Table of shear modulus and elastic constant C11 for crystals of two elements

The table below lists the shear modulus and elastic constant C11 of 10 crystals of two elements, all calculated with PBEsol in VASP.

| crystal | shear modulus (GPa) | C11 (GPa) |
|---|---|---|
| K3P (Fm-3m) | 8 | 21.1 |
| GeO2 (P4_12_12) | 24 | 46.0 |
| Li3Ge (Fm-3m) | 25 | 48.2 |
| MgO (P4_2/mnm) | 37 | 126.2 |
| ZnS (R3m) | 34 | 127.4 |
| Si9Sn (I-4) | 56 | 151.4 |
| ZnFe3 (Cu3Au type) | 58 | 162.1 |
| VAu3 (P4/mmm) | 44 | 212.0 |
| GaPt (P2_13) | 61 | 277.5 |
| TaN (rock salt) | 129 | 781.6 |

Crystals with a higher elastic constant C11 mostly have a higher shear modulus as well. Not every pair fits. ZnS has an elastic constant C11 of 127.4 GPa and MgO one of 126.2 GPa, so the elastic constant C11 of ZnS is higher, but the shear modulus of ZnS is lower: 34 GPa, compared with 37 GPa for MgO. TaN has the highest shear modulus here, 129 GPa, while K3P has the lowest shear modulus, 8 GPa.